### Mean nearest-neighbour distance and density of crystals that contain manganese

Table lists 18 crystals that contain manganese with mean nearest-neighbour distance and density, calculated with MACE-MPA-0 in MACE. The mean atomic mass column comes from the formula, not from the calculations.

| crystal | structure | mean nearest-neighbour distance (Å) | density (g/cm³) | mean atomic mass (u) |
|---|---|---|---|---|
| LiMnPO4 | R-3 | 1.68 | 2.985 | 22 |
| CaMnSi | P4/nmm | 2.61 | 3.414 | 41 |
| CsMnP | P4/nmm | 2.69 | 3.957 | 73 |
| Mn2TeSe | R3m | 2.62 | 4.457 | 79 |
| Mn3O4 | I4_1/amd | 1.99 | 4.531 | 33 |
| Mn3Co3S8 | R-3m | 2.20 | 4.625 | 43 |
| VMn3O8 | Pmmm | 1.92 | 4.728 | 29 |
| MnO | rock salt | 2.27 | 5.044 | 35 |
| MnGa4FeO8 | F-43m | 2.04 | 5.464 | 37 |
| MnSbO3 | R3m | 2.01 | 5.625 | 45 |
| MnCdAsI | P3m1 | 2.81 | 5.830 | 92 |
| MnSi | P2_13 | 2.29 | 5.859 | 42 |
| Ba2MnNiO6 | P4/mmm | 2.14 | 6.146 | 48 |
| Mn3Si | Fm-3m | 2.42 | 7.360 | 48 |
| Mn2RuSi | F-43m | 2.51 | 8.199 | 60 |
| MnFeNi | Fmm2 | 2.51 | 8.225 | 56 |
| TiMnPb2O6 | P4/mmm | 2.12 | 8.252 | 61 |
| Mn6Hg2CN | P4/mmm | 2.17 | 9.762 | 76 |

Crystals with a higher mean atomic mass mostly have a larger mean nearest-neighbour distance as well. Counterexample: mean atomic mass of TiMnPb2O6 is higher than that of CaMnSi (61 u, 41 u), yet the mean nearest-neighbour distance of TiMnPb2O6 is smaller (2.12 Å, 2.61 Å). The largest mean nearest-neighbour distance belongs to MnCdAsI (2.81 Å) and the smallest to LiMnPO4 (1.68 Å).